# Computed distance to the site's neighbours and change in volume per atom for point defects in crystals that contain titanium

The 14 point defects in crystals that contain titanium in the table below were treated with PET-OMat-S in UPET 0.3.1, and their calculated distance to the site's neighbours and change in volume per atom are listed.

| crystal | crystal structure | defect | mean distance to neighbours (Å) | change in volume (%) |
|---|---|---|---|---|
| TiO | NiAs type | Pb-doped, cell of 36 atoms | 2.5166 | 5.226 |
| HfTiO4 | Pmn2_1 | Sc-doped, cell of 24 atoms | 2.0582 | 2.285 |
| ZrHfTi2O8 | Imm2 | Pd-doped, cell of 36 atoms | 2.0377 | 0.335 |
| ScTi3Fe8 | R3m | Cr-doped, cell of 36 atoms | 2.4140 | −0.035 |
| Ti5Nb | P6/mmm | Zr-doped, cell of 36 atoms | 3.0413 | 0.982 |
| Ti4Nb3Al9 | P4/mmm | V-doped, cell of 32 atoms | 2.8126 | −0.641 |
| Ti2RuRe | Heusler | W-doped, cell of 32 atoms | 2.7078 | 0.347 |
| TiCrN2 | R-3m | W-doped, cell of 28 atoms | 2.1503 | 0.444 |
| Ti2Si3Ge | C2 | Hf-doped, cell of 36 atoms | 2.7745 | 1.272 |
| TiTaNb2C4 | P2/m | Hf-doped, cell of 32 atoms | 2.2549 | 0.659 |
| SrCaTi2O6 | I-42m | 16.7% Cl | 2.6305 | 20.315 |
| TiPt8 | I4/mmm | 12.5% Ni | 2.7570 | −2.923 |
| Ti3AlCu6 | Amm2 | 16.7% Co | 2.7828 | −1.910 |
| TiNbGe4 | Amm2 | Sc-doped, cell of 30 atoms | 2.8362 | 1.196 |

No clear relationship between the change in volume per atom and the distance to the site's neighbours is apparent in this table. Values of the change in volume per atom range from −2.923 % for TiPt8 with 12.5% Ni to 20.315 % for SrCaTi2O6 with 16.7% Cl. Of the crystals in the table, 4 contain oxygen. Their mean change in volume per atom is 7.040 %, whereas the remaining crystals average −0.061 %.